The table lists the density and volume per atom of 6 crystals of space group P2/c, calculated with EAM in LAMMPS 22 Jul 2025. The mean atomic mass does not come from the calculations. It follows from the formula.

```
crystal,mean atomic mass (u),density (g/cm³),volume per atom (Å³)
Al3Ag,47.2,4.702,16.7
CoNiCu2,61.2,8.822,11.5
CuAuPd,122.3,13.798,14.7
Ag2Au2Pt,161.0,16.386,16.3
Fe3Co3Ni2,57.7,8.540,11.2
FeCo,57.4,8.387,11.4
```

Al3Ag shows the lowest density, 4.702 g/cm³, and Ag2Au2Pt the highest, 16.386 g/cm³. Every crystal keeps its place when we sort by the density instead of the mean atomic mass.